The table lists density of states near the Fermi level and substitution energy for 11 point defects in crystals that contain tantalum, calculated with PBEsol in the unnamed code.

<table>
<tr><th>crystal</th><th>crystal structure</th><th>defect</th><th>DOS within 0.4 eV of the Fermi level (states/eV per atom)</th><th>substitution energy (eV)</th></tr>
<tr><td>TaN</td><td>WC type</td><td>Mo-doped, cell of 36 atoms</td><td>0.1</td><td>1.49</td></tr>
<tr><td>TaNbN2</td><td>P-6</td><td>O-doped, cell of 36 atoms</td><td>0.2</td><td>-0.79</td></tr>
<tr><td>Ta2NbAl12W</td><td>Pmmm</td><td>Ge-doped, cell of 32 atoms</td><td>0.2</td><td>0.64</td></tr>
<tr><td>TaC</td><td>rock salt</td><td>Cd-doped, cell of 54 atoms</td><td>0.3</td><td>5.36</td></tr>
<tr><td>TiTaSi2Ge2</td><td>C2</td><td>Sc-doped, cell of 36 atoms</td><td>0.3</td><td>-0.35</td></tr>
<tr><td>TaIrSi</td><td>Pnma</td><td>Ru-doped, cell of 24 atoms</td><td>0.3</td><td>0.35</td></tr>
<tr><td>Ta2Nb2C3</td><td>R3m</td><td>Mn-doped, cell of 28 atoms</td><td>0.4</td><td>1.25</td></tr>
<tr><td>Ta2Si</td><td>I4/mcm</td><td>Ag-doped, cell of 24 atoms</td><td>0.6</td><td>2.05</td></tr>
<tr><td>Ta4Ru3W</td><td>I4/mmm</td><td>Nb-doped, cell of 32 atoms</td><td>0.9</td><td>0.21</td></tr>
<tr><td>TaCr2</td><td>cubic Laves</td><td>Mo-doped, cell of 24 atoms</td><td>1.1</td><td>0.43</td></tr>
<tr><td>Ta</td><td>bcc</td><td>Re-doped, cell of 32 atoms</td><td>1.2</td><td>-0.89</td></tr>
</table>

Of all entries, Re-doped Ta has the highest density of states near the Fermi level (1.2 states/eV per atom) and Mo-doped TaN the lowest (0.1 states/eV per atom). The substitution energy does not follow the density of states near the Fermi level in any clear way.